**Substitution energy and maximum gap near the Fermi level of point defects in crystals that contain sulfur**

For 7 point defects in crystals that contain sulfur, the substitution energy and maximum gap near the Fermi level were calculated with PBEsol in ABINIT and collected in the table below.

```
crystal  crystal structure                      defect  substitution energy (eV)  max. gap near the Fermi level (eV)
SnSO                 P2_13  Zr-doped, cell of 24 atoms                     -4.99                                 0.5
ZnGaPS                 R3m  Se-doped, cell of 28 atoms                      0.33                                 1.7
Zn2SeS                P3m1  Cl-doped, cell of 32 atoms                      1.23                                 1.4
LiNbS3                 R-3  Zn-doped, cell of 30 atoms                      1.24                                 0.6
Ga2TeSO               Imm2  As-doped, cell of 30 atoms                      1.31                                 0.9
In2S3                 R-3c  Hg-doped, cell of 30 atoms                      2.31                                 0.3
HfSO                 P2_13  As-doped, cell of 24 atoms                      3.32                                 1.7
```

With almost equal substitution energies, 1.23 eV for Cl-doped Zn2SeS and 1.24 eV for Zn-doped LiNbS3, the two crystals still differed clearly in maximum gap near the Fermi level: 1.4 eV against 0.6 eV. Across these crystals, the substitution energy and the maximum gap near the Fermi level varied without any clear relation to each other. The energies listed are for neutral defects, taking the pure elements as the source and sink of exchanged atoms.